**Calculated maximum atomic spin moment and minimum direct gap of crystals that contain manganese**

The maximum atomic spin moment and minimum direct gap shown here for 7 crystals that contain manganese come from PBE+U calculations run in VASP. All geometries were relaxed with PBE first, and the values here were calculated on those. The mean atomic mass isn't a calculated result. It follows directly from the formula.

```
crystal	mean atomic mass (u)	max. spin moment of an atom (μB)	minimum direct gap (eV)
BaMnBiP (I4/mmm)	108	4.29	0.284
BaMnBiAs (I4/mmm)	119	4.36	0.349
TiMn2SnO6 (R3)	37	4.62	2.016
Mn2PCl (R-3m)	44	4.34	2.436
HfTiMn2O6 (R3)	43	4.62	2.845
ZrTiMn2O6 (R3)	34	4.62	2.876
MnSiN2 (Pna2_1)	28	4.46	3.326
```

The largest minimum direct gap in the table belongs to MnSiN2, at 3.326 eV, and the smallest minimum direct gap belongs to BaMnBiP, at 0.284 eV. There is a general tendency here: the minimum direct gap is mostly smaller where the mean atomic mass is higher. Not every pair fits. The mean atomic mass of BaMnBiAs is higher than that of BaMnBiP (119 u against 108 u), and still the minimum direct gap of BaMnBiAs is larger (0.349 eV against 0.284 eV).

Not all of these crystals are necessarily possible to make. Calculations of this kind can't tell, and some of them exist only on paper.